Minimum direct gap and volume per atom for a set of crystals that contain nitrogen

The table below lists the minimum direct gap and volume per atom of 10 crystals that contain nitrogen, as calculated with LDA in VASP. The mean atomic mass is included for reference. It is obtained from the formula, not from the calculations.

```
crystal,mean atomic mass (u),minimum direct gap (eV),volume per atom (Å³)
Sc2AlN3 (C2/m),26,1.157,10.1
Hf2GeN4 (I-42d),69,1.451,12.3
La2Sc2InN5 (C2/m),55,0.857,13.9
Sc2AlGa2N5 (R3m),33,1.267,9.7
Si5SnN8 (Pm),27,3.132,11.2
Sc2Al2InN5 (C2/m),33,1.502,10.1
YGaBiN3 (P3m1),68,0.486,13.1
BN (NiAs type),12,5.410,5.3
Al2InN3 (P-3m1),35,2.243,9.5
Si2GeN4 (R3m),26,2.625,8.7
```

- As a rule, the crystals with the higher mean atomic mass are also those with the larger volume per atom.
- An exception is found in Al2InN3 and Si5SnN8: Al2InN3 has the higher mean atomic mass of the two (35 u against 27 u), yet its volume per atom is smaller than that of Si5SnN8 (9.5 Å³ against 11.2 Å³).
- Of the crystals listed, La2Sc2InN5 has the largest volume per atom, at 13.9 Å³, and BN the smallest, at 5.3 Å³.